## Films that contain magnesium: surface energy and mean nearest-neighbour distance

The table below holds surface energy and mean nearest-neighbour distance for 7 films that contain magnesium. All values were calculated with SevenNet-l3i5 using SevenNet 0.13.0.

| crystal | crystal structure | film | surface energy (J/m²) | mean nearest-neighbour distance (Å) |
|---|---|---|---|---|
| MgSiN2(100) | Pna2_1 | 8.0 Å | 1.89 | 1.7792 |
| MgTi2O5(001) | Cmcm | 5.0 Å | 1.11 | 1.8255 |
| MgZnO2(11-20) | R3m | 8.2 Å | 1.08 | 1.9420 |
| NaMgF3(100) | Pnma | 8.2 Å | 0.60 | 2.0276 |
| MgF2(110) | rutile | 9.8 Å | 0.59 | 1.9730 |
| MgZn2Se3(11-20) | P3m1 | 6.1 Å | 0.42 | 2.4474 |
| MgTe(10-10) | P6_3mc | 8.0 Å | 0.33 | 2.7372 |

In most rows a higher surface energy goes with a smaller mean nearest-neighbour distance. NaMgF3(100) vs MgF2(110): the surface energy of NaMgF3(100) is higher (0.60 J/m² vs 0.59 J/m²), its mean nearest-neighbour distance larger (2.0276 Å vs 1.9730 Å). Contrary to the trend. Range of surface energy: from 0.33 J/m² for MgTe(10-10) to 1.89 J/m² for MgSiN2(100).